Table: mean nearest-neighbour distance and density of crystals of space group Pmm2 that contain platinum

The following table covers 15 crystals of space group Pmm2 that contain platinum. It shows their calculated mean nearest-neighbour distance and density, obtained with MACE-MPA-0 in MACE 0.3.16. Unlike the other columns, the mean atomic mass was not computed. It is simply read off from the formula.

| crystal | mean nearest-neighbour distance (Å) | mean atomic mass (u) | density (g/cm³) |
|---|---|---|---|
| Cu4Ag3Pt | 2.6734 | 97 | 10.850 |
| MnCoPd3Pt3 | 2.7487 | 127 | 14.114 |
| Al2Cd3Pt3 | 2.5969 | 122 | 11.183 |
| AuPdPt2 | 2.7777 | 173 | 17.727 |
| Fe3Co4Pd4Pt | 2.6343 | 85 | 10.581 |
| PtRu3 | 2.6831 | 125 | 14.623 |
| NiCu2Pt | 2.5526 | 95 | 12.420 |
| PtRhMo2 | 2.7607 | 122 | 13.574 |
| MnFe2Co7Pt2 | 2.5127 | 81 | 10.965 |
| TaNbPtRu5 | 2.7527 | 122 | 13.345 |
| CoPtAsP | 2.3919 | 90 | 9.909 |
| Zn3Pt3Sn2 | 2.6682 | 127 | 12.316 |
| PtIrW2 | 2.7476 | 189 | 20.599 |
| NbPtIrW | 2.7649 | 166 | 17.602 |
| NbPt2Mo | 2.7496 | 145 | 15.208 |

On the whole, a higher density goes with a larger mean nearest-neighbour distance in this table. A few crystals may not follow this. NiCu2Pt and Cu4Ag3Pt go against this tendency. NiCu2Pt has the higher density of the two (12.420 g/cm³ and 10.850 g/cm³), but its mean nearest-neighbour distance of 2.5526 Å is smaller than that of Cu4Ag3Pt, which is 2.6734 Å.